## Crystals that contain copper compared by minimum direct gaps

Calculations with LDA in Elk 10.4.9 supplied the minimum direct gaps for the 9 crystals that contain copper listed here. The geometries were not optimised in these calculations but taken from an earlier relaxation with PBE+D3(BJ). The column for mean atomic mass stands apart from the others, since it is obtained from the formula alone.

\begin{tabular}{lrr}
\hline
crystal & mean atomic mass (u) & minimum direct gap (eV) \\
\hline
CuAgBr2 (P-4m2) & 83 & 0.54 \\
GaCuCl4 (P2/m) & 46 & 0.67 \\
CuI (zinc blende) & 95 & 1.02 \\
GaCuBr4 (P2/m) & 75 & 0.35 \\
Li2CuBr2Cl (P3m1) & 45 & 2.10 \\
CuSbPCl (P3m1) & 63 & 0.78 \\
CuI (wurtzite) & 95 & 1.05 \\
LiCuBr2 (P-4m2) & 58 & 1.66 \\
CuI (P3m1) & 95 & 1.39 \\
\hline
\end{tabular}

Among these crystals, Li2CuBr2Cl has the largest minimum direct gap, at 2.10 eV, and GaCuBr4 the smallest, at 0.35 eV. Knowing the minimum direct gap of one of these crystals says little about its mean atomic mass.